Defect formation energy and maximum shift of a host atom computed for oxygen interstitials

For 10 oxygen interstitials, defect formation energy and maximum shift of a host atom were calculated with PBEsol using Quantum ESPRESSO. The results are given below.

```json
[
  {"crystal": "K2GeF6", "crystal structure": "P-3m1", "defect": "O interstitial, cell of 28 atoms", "defect formation energy (eV)": 2.6, "max. shift of a host atom (Å)": 0.92},
  {"crystal": "SiO2", "crystal structure": "rutile", "defect": "O interstitial, cell of 49 atoms", "defect formation energy (eV)": 5.4, "max. shift of a host atom (Å)": 0.59},
  {"crystal": "ScGa2InO6", "crystal structure": "R3", "defect": "O interstitial, cell of 41 atoms", "defect formation energy (eV)": 1.9, "max. shift of a host atom (Å)": 0.58},
  {"crystal": "Sc3AlN4", "crystal structure": "Pm-3m", "defect": "O interstitial, cell of 33 atoms", "defect formation energy (eV)": 1.1, "max. shift of a host atom (Å)": 0.53},
  {"crystal": "Ba4As3", "crystal structure": "I-43d", "defect": "O interstitial, cell of 29 atoms", "defect formation energy (eV)": -2.5, "max. shift of a host atom (Å)": 0.49},
  {"crystal": "GaAs", "crystal structure": "wurtzite", "defect": "O interstitial, cell of 37 atoms", "defect formation energy (eV)": -0.9, "max. shift of a host atom (Å)": 0.47},
  {"crystal": "GaAlP2", "crystal structure": "R3m", "defect": "O interstitial, +4.5% biaxial strain in the (0001) plane, cell of 29 atoms", "defect formation energy (eV)": -2.4, "max. shift of a host atom (Å)": 0.47},
  {"crystal": "ZrN", "crystal structure": "NiAs type", "defect": "O interstitial, cell of 37 atoms", "defect formation energy (eV)": -0.6, "max. shift of a host atom (Å)": 0.26},
  {"crystal": "Pd", "crystal structure": "fcc", "defect": "O interstitial, cell of 28 atoms", "defect formation energy (eV)": 1.6, "max. shift of a host atom (Å)": 0.12},
  {"crystal": "Ti2Al5", "crystal structure": "R-3m", "defect": "O interstitial, cell of 29 atoms", "defect formation energy (eV)": -5.7, "max. shift of a host atom (Å)": 0.08}
]
```

In general, where the maximum shift of a host atom is larger, the defect formation energy is higher too. The tendency does not hold for the O interstitial in Ba4As3 compared with the O interstitial in Pd. Although the maximum shift of a host atom of the O interstitial in Ba4As3 is larger (0.49 Å against 0.12 Å), its defect formation energy, -2.5 eV, is lower than the 1.6 eV of the O interstitial in Pd. The largest maximum shift of a host atom in the table belongs to the O interstitial in K2GeF6 (0.92 Å), the smallest to the O interstitial in Ti2Al5 (0.08 Å). The defects carry no charge, and the pure elements serve as the reservoirs for exchanged atoms.